For 14 point defects in crystals that contain aluminium, the maximum shift of a host atom and maximum gap near the Fermi level were computed at the PBE level with VASP. The results are collected in the table.

```
crystal,crystal structure,defect,max. shift of a host atom (Å),max. gap near the Fermi level (eV)
ScAl2GaO6,R3,"Sc-on-Ga antisite, cell of 40 atoms",0.085,4.6
Al2GaInN4,Pm,"O interstitial, cell of 33 atoms",0.637,1.7
ScAlGa2N4,R3m,"N vacancy (next to 6 Ga), +0.8% biaxial strain in the (0001) plane, cell of 31 atoms",0.240,0.5
ScAlN2,R-3m,"O interstitial, cell of 29 atoms",0.478,1.2
AlIn3N4,R3m,"N vacancy (site 3 of 4), cell of 31 atoms",0.156,0.6
Al3GaO6,Cm,"Al vacancy (site 2 of 3), cell of 29 atoms",0.368,3.5
AlAs,zinc blende,"Al interstitial, cell of 33 atoms",0.152,0.8
Al6SbAs5,P3m1,"As interstitial, cell of 37 atoms",0.972,0.3
Al3In3As5P,Pmm2,"As-on-In antisite (site 2 of 3), cell of 24 atoms",0.023,0.4
AlGa2N3,I-4m2,"N vacancy (next to 2 Al and 2 Ga), cell of 29 atoms",0.108,2.2
Al2AsP,P-4m2,"Al-on-P antisite, cell of 32 atoms",0.232,0.2
Al3InSb4,Pmm2,"Sb vacancy (next to 4 Al), cell of 31 atoms",0.338,0.2
AlBN2,–,"N vacancy (next to 2 B), sheet, cell of 31 atoms",0.343,1.4
AlInSbP,Pmm2,"Sb-on-Al antisite, cell of 32 atoms",0.434,0.3
```

No clear relation between the maximum gap near the Fermi level and the maximum shift of a host atom is apparent in this table.